The table below gives the maximum atomic spin moment, distance to the site's neighbours and density of states near the Fermi level of 6 point defects in crystals that contain titanium, calculated with r2SCAN in the unnamed plane-wave code.

```
crystal    crystal structure                      defect  max. spin moment of an atom (μB)  mean distance to neighbours (Å)  DOS within 0.4 eV of the Fermi level (states/eV per atom)
TiAu2                 I4/mmm  Mn-doped, cell of 27 atoms                              4.37                           2.8270                                                       0.50
TiPt3               P6_3/mmc   V-doped, cell of 32 atoms                              1.76                           2.7737                                                       0.55
TiRu               CsCl type                    12.5% Mn                              3.90                           2.6680                                                       0.43
TiRuPb2O6               I4/m                     16.7% F                              0.61                           2.2550                                                       0.22
NaTiO2                   R3m  Co-doped, cell of 28 atoms                              2.01                           2.1888                                                       0.21
Ti3VAl2C2               P3m1  Mn-doped, cell of 32 atoms                              2.90                           2.1005                                                       0.41
```

On the whole, a higher density of states near the Fermi level goes with a larger distance to the site's neighbours. The tendency does not hold for V-doped TiPt3 and Mn-doped TiAu2. Here the crystal with the higher density of states near the Fermi level, V-doped TiPt3 (0.55 states/eV per atom against 0.50 states/eV per atom), has the smaller distance to the site's neighbours (2.7737 Å against 2.8270 Å). The largest distance to the site's neighbours in the table belongs to Mn-doped TiAu2, at 2.8270 Å, and the smallest to Mn-doped Ti3VAl2C2, at 2.1005 Å.